**Computed maximum gap near the Fermi level, distance to the site's neighbours and change in volume per atom for aluminium-doped crystals**

The table lists the maximum gap near the Fermi level, distance to the site's neighbours and change in volume per atom of 10 aluminium-doped crystals, calculated with r2SCAN in VASP.

| crystal | crystal structure | defect | max. gap near the Fermi level (eV) | mean distance to neighbours (Å) | change in volume (%) |
|---|---|---|---|---|---|
| SnS2 | I-42d | Al-doped, cell of 30 atoms | 2.3 | 2.255 | -3.33 |
| MgPbTeSe | R3m | Al-doped, cell of 28 atoms | 0.7 | 2.967 | -1.70 |
| ZrC | P6_3mc | Al-doped, cell of 36 atoms | 0.9 | 2.099 | -1.38 |
| MgSnAs2 | I-42d | Al-doped, cell of 32 atoms | 0.8 | 2.489 | -0.23 |
| Si2Ge3SnN8 | Pm | Al-doped, cell of 28 atoms | 2.6 | 1.822 | 0.60 |
| SiGe | Cm | Al-doped, cell of 30 atoms | 0.6 | 2.446 | 0.68 |
| TiSiC2 | P3m1 | Al-doped, cell of 48 atoms | 0.6 | 2.029 | 0.76 |
| Si7Ge | I-42m | Al-doped, cell of 32 atoms | 0.5 | 2.435 | 0.86 |
| Zn2SeS | P6_3mc | Al-doped, cell of 32 atoms | 2.0 | 2.377 | 1.05 |
| ZnCd3S4 | P-43m | Al-doped, cell of 32 atoms | 1.7 | 2.287 | 1.13 |

Values of change in volume per atom range from -3.33 % for Al-doped SnS2 to 1.13 % for Al-doped ZnCd3S4. Knowing the change in volume per atom of a crystal here says little about its maximum gap near the Fermi level. The mean change in volume per atom is 0.72 % among the 4 crystals that contain silicon and -0.74 % among the rest.